## Mean nearest-neighbour distance and density of crystals of four elements

We consider 15 crystals of four elements. Their mean nearest-neighbour distance and density were calculated at the r2SCAN level with the unnamed plane-wave code and are listed in the table.

| crystal | mean nearest-neighbour distance (Å) | density (g/cm³) |
|---|---|---|
| MgH2SO5 (C2/c) | 1.37 | 2.6 |
| YSc2BN4 (I4/mmm) | 1.87 | 4.4 |
| Zn2CdSe2S (P3m1) | 2.42 | 5.1 |
| RbYbSeS (R3m) | 2.92 | 5.4 |
| Ba2TiTaO6 (P4/mmm) | 2.17 | 7.5 |
| Pb8Te4SeS3 (I4/mmm) | 3.13 | 7.7 |
| V4Fe4BiAs3 (P-43m) | 2.39 | 8.3 |
| WMoSi3Ge (P4mm) | 2.59 | 8.8 |
| TiTaNb2C4 (I-4m2) | 2.20 | 8.8 |
| ZrHfTiN3 (I4mm) | 2.19 | 8.9 |
| TaNbAl10Pt4 (Cmmm) | 2.61 | 9.0 |
| TaFePb2O6 (Fm-3m) | 2.16 | 9.7 |
| Hf2TiMoN2 (Amm2) | 2.10 | 10.7 |
| HfTiWC2 (R3m) | 2.17 | 11.5 |
| VIrRuGe (P4mm) | 2.59 | 12.6 |

Of all entries, VIrRuGe shows the highest density and MgH2SO5 the lowest, at 12.6 g/cm³ and 2.6 g/cm³ respectively. No systematic connection between the density and the mean nearest-neighbour distance is apparent in these results. Averaged over the 4 crystals that contain sulfur, the density is 5.2 g/cm³. For the remaining crystals, the average is 9.1 g/cm³.